## Calculated net spin moments per atom of crystals that contain manganese

Calculations with MS2 in VASP give the net spin moments per atom of the 7 crystals that contain manganese listed in the table below. The geometry of each crystal comes from an earlier relaxation with r2SCAN, which is a different method from the one used here. The mean atomic mass needs no calculation of this kind, since the formula determines it.

| crystal | net moment per atom (μB) | mean atomic mass (u) |
|---|---|---|
| La2Mn2Se2O3 (I4/mmm) | 0.00 | 66 |
| MnSeO3 (Pnma) | 1.00 | 36 |
| MnGeO3 (R-3) | 0.00 | 35 |
| MnCr2O4 (spinel) | 0.14 | 32 |
| VMnCuF6 (P4_2nm) | 0.83 | 31 |
| Ti2MnO4 (spinel) | 0.43 | 31 |
| MnSiO3 (R-3) | 0.00 | 26 |

Between the mean atomic mass and the net spin moment per atom no clear relation can be seen in this table.